## Calculated elastic constant C12 and volume per atom of crystals that contain silicon

The table below gives the elastic constant C12 and volume per atom of 10 crystals that contain silicon, which I calculated with PET-OMat-S in UPET 0.3.1. The calculations do not establish that each of these crystals can be made, and some of them are purely hypothetical.

```
crystal                C12 (GPa)  volume per atom (Å³)
Si2Ge3Sn5 (R3m)            26.15                 29.32
MnAuSi (half-Heusler)      89.14                 18.08
ZrSiO4 (F-43m)             94.29                 23.76
HfCoSi (half-Heusler)     101.34                 16.11
Ni3Pt2Si3Ge2 (P3m1)       107.37                 15.51
V2SiC (R-3m)              116.89                 11.58
TaV2SiC2 (P3m1)           122.12                 11.43
GaNi6Si2 (P-62m)          152.93                 11.30
Ni5Pd3Si2Ge2 (P3m1)       179.38                 13.06
NiIrSi (half-Heusler)     220.64                 14.31
```

I find the largest value of elastic constant C12 for NiIrSi, 220.64 GPa, and the smallest for Si2Ge3Sn5, 26.15 GPa. Crystals with a larger volume per atom mostly have a lower elastic constant C12. NiIrSi and TaV2SiC2 go against this: NiIrSi has the larger volume per atom of the two (14.31 Å³ against 11.43 Å³), yet its elastic constant C12 is higher (220.64 GPa against 122.12 GPa). I find a mean elastic constant C12 of 165.08 GPa for the 4 crystals that contain nickel and of 91.66 GPa for the remainder.